We calculated the formation energy, volume per atom and density of 14 crystals that contain germanium with RPBE, using SIESTA 5.4.2, and collect the values below.

```
crystal      structure  formation energy (eV/atom)  volume per atom (Å³)  density (g/cm³)
Hf3GeO8             P3                       -2.77                  27.8              3.7
ZrTaSiGe            Pm                       -0.47                  17.6              8.8
Ti2SiGe           C2/m                       -0.46                  16.0              5.1
Co2Pd2Si3Ge         Pm                       -0.41                  14.0              7.2
SrAl2Ge2         P-3m1                       -0.41                  24.4              3.9
TiGe         rock salt                       -0.41                  18.3              5.5
ZrNiGe2         Pmn2_1                       -0.38                  17.2              7.1
Ni4Si3Ge            Pm                       -0.38                  12.9              6.3
ZrWGe             Ima2                       -0.13                  18.0             10.7
GeBiSbS4         I-4m2                       -0.11                  25.7              4.9
Mg3In3Ge2           Pm                       -0.04                  24.1              4.8
SiGe              C2/c                        0.02                  22.9              3.7
Mg3In3SiGe          P1                        0.04                  24.7              4.4
ZrGe2Sn          P-4m2                        0.23                  31.4              4.7
```

The table shows a tendency for the volume per atom to drop as the density rises. An exception appears between ZrWGe (density 10.7 g/cm³, volume per atom 18.0 Å³) and Ni4Si3Ge (density 6.3 g/cm³, volume per atom 12.9 Å³). The density is higher for ZrWGe, but its volume per atom is larger. ZrWGe is denser than Ni4Si3Ge although its volume per atom is larger. The reason is that its atoms are heavier on average: 115.90 u against 48.96 u. Crystals that contain zirconium (4 in the table) reach a mean density of 7.8 g/cm³, compared with 5.0 g/cm³ for the rest.

RPBE usually gives volumes slightly larger than measured, and so densities slightly too low.